## Lattice parameter a and density of crystals of space group P-42m that contain tellurium

For 8 crystals of space group P-42m that contain tellurium, the lattice parameter a and density were calculated with PBEsol, using GPAW 26.7.0. The results are gathered in the table below.

| crystal | a (Å) | density (g/cm³) |
|---|---|---|
| SiGeSn2Te8 | 6.7337 | 6.03 |
| ZnCdHg2Te4 | 6.3892 | 6.95 |
| Cd4Te2SeS | 6.2167 | 5.67 |
| TaNbCu6Te8 | 5.8589 | 6.92 |
| Ga5CuTe8 | 5.8806 | 5.81 |
| Cd4TeSe2S | 6.1069 | 5.59 |
| Li2AuAsTe4 | 6.1723 | 5.57 |
| Hg4TeSe2S | 6.1861 | 7.89 |

Among the crystals in the table, SiGeSn2Te8 has the largest lattice parameter a (6.7337 Å), and TaNbCu6Te8 has the smallest lattice parameter a (5.8589 Å). The lattice parameter a and the density seem to vary independently of each other in this table. Cd4Te2SeS and Hg4TeSe2S have nearly the same lattice parameter a (6.2167 Å and 6.1861 Å), but clearly different densities: 5.67 g/cm³ and 7.89 g/cm³.